### Density and elastic constant C44 of crystals of space group R3m

The data cover 19 crystals of space group R3m. For each one the table gives the density and elastic constant C44. We calculated them with PET-OMAD-S, using UPET.

| crystal | density (g/cm³) | C44 (GPa) |
|---|---|---|
| Al4Ga3As2P5 | 3.51 | 36.9 |
| GaInB2N4 | 5.77 | 96.8 |
| Ge4TeSe3 | 5.78 | 34.7 |
| Si3Sn2Pb3 | 6.36 | 16.0 |
| Ga4In3Sb7 | 5.62 | 19.8 |
| Al2GaIn2As5 | 4.84 | 25.7 |
| ZnCdTe2 | 5.78 | 16.1 |
| MgHg4S5 | 6.63 | 13.0 |
| Ga4InSb3As2 | 5.52 | 23.4 |
| InAg3Au | 11.83 | 39.0 |
| Zn4CdSeS4 | 4.63 | 24.4 |
| TaNb2WB4 | 10.53 | 182.9 |
| HfTiC | 9.08 | 36.4 |
| LaTlAsCl | 6.07 | 6.6 |
| Ge2Pb5C3 | 8.88 | 12.8 |
| InBSbP | 5.39 | 33.9 |
| LuYBiAs | 8.65 | 49.4 |
| Zn3Al2Pt3 | 11.01 | 16.1 |
| HfVCN | 10.41 | 180.3 |

InAg3Au has the highest density in the table, 11.83 g/cm³. Al4Ga3As2P5 has the lowest density, 3.51 g/cm³. The density does not follow the elastic constant C44 in any clear way in these data.